Listed below are 18 crystals that contain magnesium with their transverse speed of sound and density. The values were calculated in SevenNet at the SevenNet-0 level. No calculation was needed for the mean atomic mass, which followed from the formula.

```
crystal        structure  mean atomic mass (u)  transverse speed of sound (km/s)  density (g/cm³)
Mg3CdH8             Cmmm                 16.12                             2.584              2.6
MgBeO2              P3m1                 16.33                             4.190              2.8
MgZnSi2O6           I222                 24.18                             3.373              2.8
Mg2Si       antifluorite                 25.56                             3.316              2.0
MgScGaO4             R3m                 29.00                             3.817              4.2
Mg3CdO4             P3m1                 31.17                             2.974              3.9
Mg2HfSiO6             R3                 35.12                             3.811              5.7
MgSiGeSnN4            P1                 37.47                             3.224              4.8
Mg2HfSnO6             R3                 44.18                             3.544              6.3
Mg3In         Cu3Au type                 46.93                             1.434              3.4
MgZnCd2O4            R3m                 47.31                             2.238              5.4
MgNiCu              P3m1                 48.85                             2.410              5.9
MgZnSeS             P3m1                 50.18                             2.436              3.6
Mg2Ag             I4/mmm                 52.16                             1.877              4.4
Mg2ZnCd3S6          P2/m                 53.63                             2.261              4.5
MgZnSn2As4          Ama2                 78.35                             1.724              4.7
MgGa2Te4             I-4                 96.31                             1.456              4.8
MgAuPt4              P-6                166.93                             1.410             17.2
```

Of the crystals in the table, MgBeO2 had the highest transverse speed of sound, at 4.190 km/s, and MgAuPt4 the lowest, at 1.410 km/s. Where the mean atomic mass was higher, the transverse speed of sound was usually lower. The tendency did not hold for Mg2HfSiO6 and Mg3CdH8. Mg2HfSiO6 had a mean atomic mass of 35.12 u and a transverse speed of sound of 3.811 km/s, while Mg3CdH8 had 16.12 u and 2.584 km/s, so the higher mean atomic mass came with the higher transverse speed of sound. A pair with nearly equal mean atomic mass was Mg3CdH8, at 16.12 u, and MgBeO2, at 16.33 u. The transverse speed of sound was 2.584 km/s for the first and 4.190 km/s for the second. Splitting the table into the 7 crystals that contain oxygen and the rest gave mean transverse speeds of sound of 3.421 km/s and 2.194 km/s.